A table of crystals of four elements and their densities of states near the Fermi level

We calculated the densities of states near the Fermi level of 20 crystals of four elements. The method was r2SCAN+rVV10, and the program was VASP. The results fill the table below. The structures themselves were not relaxed here. That was done before, with r2SCAN. One column needs no calculation. The mean atomic mass comes straight from the formula.

\begin{tabular}{lrr}
\hline
crystal & DOS within 0.2 eV of the Fermi level (states/eV per atom) & mean atomic mass (u) \\
\hline
FeRuBi2O6 (C2/m) & 0.30 & 67.1 \\
Co2Pt2Si3Ge (Pm) & 0.20 & 83.1 \\
GaInSbN (Pmm2) & 0.28 & 80.1 \\
ZrHfSiGe (Pmm2) & 0.37 & 92.6 \\
HfTa2CN2 (P3m1) & 0.36 & 96.7 \\
NbSnPb2O6 (P4/mmm) & 0.37 & 72.2 \\
ZrTi2WSi4 (Pmm2) & 0.49 & 60.4 \\
Nb4AlSiN2 (P-6m2) & 0.38 & 56.8 \\
ZrNbSiGe (Pmm2) & 0.46 & 71.2 \\
AlRhRuW (P4mm) & 0.58 & 103.7 \\
Ta2NbCN2 (Pm) & 0.21 & 82.5 \\
V2Ru3MoSi3 (Amm2) & 0.91 & 65.0 \\
NiPd3Pt2Ge3 (Pm) & 0.23 & 109.6 \\
Ni3IrSi2Ge2 (Pm) & 0.27 & 71.2 \\
HfTiVN3 (I4mm) & 0.49 & 53.2 \\
Zn2CdSnO4 (P3m1) & 0.07 & 53.2 \\
BaAl2PbO6 (P4/mmm) & 0.49 & 49.4 \\
GeSb2Te2Se2 (R-3m) & 0.11 & 104.2 \\
Zn2CdCuO4 (P3m1) & 0.19 & 46.3 \\
HfWTe2Se2 (P2/m) & 0.55 & 129.2 \\
\hline
\end{tabular}

Does the density of states near the Fermi level follow the mean atomic mass here? Not in any clear way. AlRhRuW and GeSb2Te2Se2 have nearly the same mean atomic mass, 103.7 u and 104.2 u. Their density of states near the Fermi level differs clearly, though: 0.58 states/eV per atom against 0.11 states/eV per atom.